Defect formation energy, maximum shift of a host atom and outward shift of the neighbours in a set of point defects in crystals that contain arsenic

This table covers 9 point defects in crystals that contain arsenic. For each crystal it gives the defect formation energy, maximum shift of a host atom and outward shift of the neighbours. The values come from calculations with SevenNet-0, run in SevenNet.

```
crystal      crystal structure                                                                                    defect  defect formation energy (eV)  max. shift of a host atom (Å)  mean outward shift of neighbours (Å)
Ga2In4As3P3                 Cm                                         Ga-on-In antisite (site 3 of 4), cell of 36 atoms                         -0.33                            0.1                                 -0.14
NbMo3As4                    Pm  As-on-Mo antisite (site 2 of 3), −1% biaxial strain in the (001) plane, cell of 32 atoms                          1.50                            0.2                                  0.11
In4As3P                  P-43m                                                               P vacancy, cell of 31 atoms                          1.45                            0.4                                 -0.40
Ga3SbAsP                  P3m1                                                        P-on-As antisite, cell of 24 atoms                         -0.10                            0.1                                 -0.07
In6Sb2AsP3                P3m1                                          Sb-on-P antisite (site 2 of 3), cell of 36 atoms                          0.21                            0.2                                  0.20
In4SbAs2P                  R3m                                                               P vacancy, cell of 31 atoms                          1.20                            1.5                                 -0.41
Ga2AsP                    P3m1                                          P-on-As antisite (site 1 of 3), cell of 36 atoms                         -0.20                            0.1                                 -0.07
Ga2SbAs                    R3m                                                       As-on-Sb antisite, cell of 28 atoms                         -0.45                            0.1                                 -0.13
Al2AsP                      Cm                                                 P vacancy (site 1 of 3), cell of 35 atoms                          3.83                            0.4                                 -0.33
```

The defect formation energy ranges from -0.45 eV for the As-on-Sb antisite in Ga2SbAs to 3.83 eV for the P vacancy in Al2AsP. Crystals with a larger maximum shift of a host atom mostly have a higher defect formation energy as well.

The P vacancy in In4SbAs2P and the As-on-Mo antisite in NbMo3As4 form an exception. The P vacancy in In4SbAs2P has the larger maximum shift of a host atom of the two, with 1.5 Å against 0.2 Å. Its defect formation energy, however, is lower, with 1.20 eV against 1.50 eV. The 4 crystals that contain gallium have a mean defect formation energy of -0.27 eV. The remaining crystals have a mean of 1.64 eV. These defects are uncharged. Their energies refer to atoms exchanged with the pure elements.